Listed below are the band gap, electron affinity and ionisation energy of 10 films that contain hafnium. All values were calculated with LDA in GPAW 26.7.0. Before the calculations, each structure was relaxed with PBEsol.

\begin{tabular}{lrrrrr}
\hline
crystal & crystal structure & film & band gap (eV) & electron affinity (eV) & ionisation energy (eV) \\
\hline
HfSnS3(010) & Pnma & 3.7 Å & 1.912 & 4.457 & 6.4 \\
Hf3Sn2O10(100) & – & 9 Å, Sn at the surface & 0.396 & 5.505 & 5.9 \\
Zr2Hf3O10(100) & – & 9 Å, Zr at the surface & 2.869 & 2.611 & 5.5 \\
Hf2SeO3(001) & – & 10 Å, Se at the surface & 2.015 & 4.420 & 6.4 \\
Zr3Hf2O10(100) & – & 9 Å, Hf at the surface & 3.184 & 2.383 & 5.6 \\
HfO2(001) & rutile & 6.4 Å & 4.084 & 2.786 & 6.9 \\
Zr4HfO10(100) & I4/m & 8.0 Å & 0.786 & 3.601 & 4.4 \\
ZrHfSeO3(010) & – & 10 Å, Se at the surface & 1.819 & 4.820 & 6.6 \\
ZrHfO4(010) & P2\_1/m & 7.1 Å & 3.327 & 2.955 & 6.3 \\
ZrHfSO3(010) & – & 10 Å, S at the surface & 2.268 & 4.900 & 7.2 \\
\hline
\end{tabular}

A larger electron affinity mostly goes with a smaller band gap. ZrHfSO3(010) runs against this tendency: its electron affinity is larger than that of Zr4HfO10(100) (4.900 eV vs. 3.601 eV), but its band gap is larger (2.268 eV vs. 0.786 eV). Likewise, HfO2(001) has a larger electron affinity than Zr3Hf2O10(100) (2.786 eV vs. 2.383 eV) but a larger band gap (4.084 eV vs. 3.184 eV). Hf3Sn2O10(100) has the largest electron affinity in the table (5.505 eV), and Zr3Hf2O10(100) has the smallest electron affinity (2.383 eV).